### Defect formation energy and density of states near the Fermi level of nitrogen interstitials

Below you'll find the defect formation energy and density of states near the Fermi level of 8 nitrogen interstitials. Everything was calculated in VASP at the PBEsol level.

```
crystal,crystal structure,defect,defect formation energy (eV),DOS within 0.4 eV of the Fermi level (states/eV per atom)
MoN,WC type,"N interstitial, cell of 37 atoms",4.004,0.5
Y2Sc3N5,R-3m,"N interstitial, cell of 41 atoms",2.607,0.1
SrAuSi3,I4mm,"N interstitial, +0.75% biaxial strain in the (001) plane, cell of 26 atoms",-0.244,0.3
Cu3Sn,P6_3/mmc,"N interstitial, cell of 25 atoms",2.300,0.3
La4B2N5,C2/m,"N interstitial, cell of 34 atoms",0.042,0.1
SrPd2,cubic Laves,"N interstitial, cell of 25 atoms",1.245,0.4
Ni,fcc,"N interstitial, cell of 28 atoms",0.563,1.5
ZrTiSi2,Pmn2_1,"N interstitial, cell of 33 atoms",-0.088,0.4
```

If you try to line up defect formation energy against density of states near the Fermi level here, no pattern really shows up. These are neutral defects, and any atom added or removed is exchanged with its pure element.